## Calculated density and volume per atom for crystals of space group Pnma

I ran PBE calculations in the unnamed code for 9 crystals of space group Pnma, and the table gives the resulting density and volume per atom. As is usual for PBE, the volumes were probably slightly too large and the densities correspondingly slightly too low.

\begin{tabular}{lrr}
\hline
crystal & density (g/cm³) & volume per atom (Å³) \\
\hline
Sb2S3 & 4.25 & 26.51 \\
Ge & 5.60 & 21.52 \\
PbO & 8.85 & 20.95 \\
Al & 2.51 & 17.85 \\
WGe & 12.98 & 16.40 \\
SbC & 6.96 & 15.95 \\
AlN & 2.81 & 12.10 \\
HfO2 & 11.29 & 10.32 \\
BN & 3.04 & 6.79 \\
\hline
\end{tabular}

Of all the crystals in the table, Sb2S3 came out with the largest volume per atom, 26.51 Å³, while BN came out with the smallest volume per atom, 6.79 Å³. In this table the volume per atom and the density showed no clear relation. I computed density as the mean atomic mass in u over the volume per atom in Å³, times 1.6605 to convert to g/cm³.